Crystals with the rutile structure: calculated formation energy, maximum zone-centre phonon frequency without LO shift and lattice parameter a

The table below lists the formation energy, maximum zone-centre phonon frequency without LO shift and lattice parameter a of 6 crystals with the rutile structure. All values were calculated with SevenNet-l3i5 in SevenNet.

| crystal | formation energy (eV/atom) | max. phonon at Γ, no LO shift (cm⁻¹) | a (Å) |
|---|---|---|---|
| GeO2 | -1.606 | 793.2 | 4.4803 |
| TiO2 | -3.017 | 757.0 | 4.6495 |
| SnO2 | -1.642 | 723.8 | 4.8304 |
| RuO2 | -0.989 | 566.3 | 4.5437 |
| PbO2 | -0.826 | 559.9 | 5.0310 |
| Hf2N | -1.277 | 462.8 | 5.3514 |

The highest maximum zone-centre phonon frequency without LO shift in the table belongs to GeO2, with 793.2 cm⁻¹, and the lowest maximum zone-centre phonon frequency without LO shift to Hf2N, with 462.8 cm⁻¹. Looking down the table, one sees that the maximum zone-centre phonon frequency without LO shift mostly runs opposite to the lattice parameter a: crystals with a larger lattice parameter a usually have a lower maximum zone-centre phonon frequency without LO shift. TiO2 is an exception to this trend: its lattice parameter a is larger than that of RuO2 (4.6495 Å against 4.5437 Å), yet its maximum zone-centre phonon frequency without LO shift is higher (757.0 cm⁻¹ against 566.3 cm⁻¹).